### Crystals of space group Cm that contain sulfur and their formation energy, mean nearest-neighbour distance and density

The formation energy, mean nearest-neighbour distance and density shown here for 17 crystals of space group Cm that contain sulfur were obtained by calculation, with SevenNet-0 as the method and SevenNet 0.13.0 as the program. The column for mean atomic mass is determined by the formula alone, not by the calculations.

```
crystal,formation energy (eV/atom),mean atomic mass (u),mean nearest-neighbour distance (Å),density (g/cm³)
Au2HgSiTe3S,-0.170,129.68,2.47,7.378
Hg2TeS,-0.135,140.21,2.66,7.299
MgPb4Se2S3,-0.691,110.72,2.82,6.931
MgCd4Se2S3,-0.651,72.81,2.71,5.616
Cd2TeS,-0.532,96.12,2.65,5.147
Cd4TeSeS2,-0.578,90.04,2.63,5.070
Zn3HgS4,-0.613,65.62,2.39,4.990
Cd2SeS,-0.631,83.96,2.61,4.969
Zr2Sn2Te3SeS4,-0.809,84.16,2.68,4.944
Cd5Se2S3,-0.634,81.62,2.60,4.896
Zn2TeS,-0.585,72.60,2.45,4.876
Zn5Cd3Se3S5,-0.699,66.33,2.43,4.665
Zn2SeS,-0.753,60.45,2.40,4.580
Zn5Se2S3,-0.769,58.10,2.39,4.481
Al2Se2S,-0.923,48.79,2.34,3.286
CaMg2CdS4,-1.320,41.17,2.51,2.659
Mg2SeS,-1.324,39.91,2.51,2.648
```

The highest density in the table belongs to Au2HgSiTe3S, at 7.378 g/cm³, and the lowest to Mg2SeS, at 2.648 g/cm³. If we compare the density with the mean atomic mass, we find that the two rise together for the most part. One exception is MgCd4Se2S3 compared with Zr2Sn2Te3SeS4. Although the density of MgCd4Se2S3 is higher, at 5.616 g/cm³ against 4.944 g/cm³, its mean atomic mass of 72.81 u is lower than the 84.16 u of Zr2Sn2Te3SeS4. That Zr2Sn2Te3SeS4 is less dense than MgCd4Se2S3 despite its heavier atoms follows from the room they take up. The volume per atom is 28.3 Å³ for Zr2Sn2Te3SeS4 and 21.5 Å³ for MgCd4Se2S3, and since density is mean atomic mass divided by volume per atom, this accounts for the difference.

Calculations of this kind do not show whether all of these crystals can be made, and some of them exist only on paper.